# Results for crystals that contain potassium: maximum zone-centre phonon frequency without LO shift and density

Listed below are 6 crystals that contain potassium together with their maximum zone-centre phonon frequency without LO shift and density. These values were obtained from MACE-MPA-0 calculations in MACE.

| crystal | structure | max. phonon at Γ, no LO shift (cm⁻¹) | density (g/cm³) |
|---|---|---|---|
| KSn2BiO6 | P4/mmm | 719.3 | 7.04 |
| KNi2Sb2P2 | Immm | 313.1 | 4.77 |
| K2Zn6O7 | P4_2/mnm | 667.6 | 4.68 |
| KYTi2O6 | P4/mmm | 793.1 | 4.48 |
| KLaMgH6 | P3m1 | 1253.4 | 3.28 |
| CsKH4SO5 | Cm | 3206.4 | 2.49 |

The density ranges from 2.49 g/cm³ for CsKH4SO5 to 7.04 g/cm³ for KSn2BiO6. The maximum zone-centre phonon frequency without LO shift tends to decrease as the density increases. Crystals whose density is higher mostly show a lower maximum zone-centre phonon frequency without LO shift. One exception is KSn2BiO6, compared with KNi2Sb2P2. Although the density of KSn2BiO6 is higher (7.04 g/cm³ against 4.77 g/cm³), its maximum zone-centre phonon frequency without LO shift (719.3 cm⁻¹) is higher than that of KNi2Sb2P2 (313.1 cm⁻¹).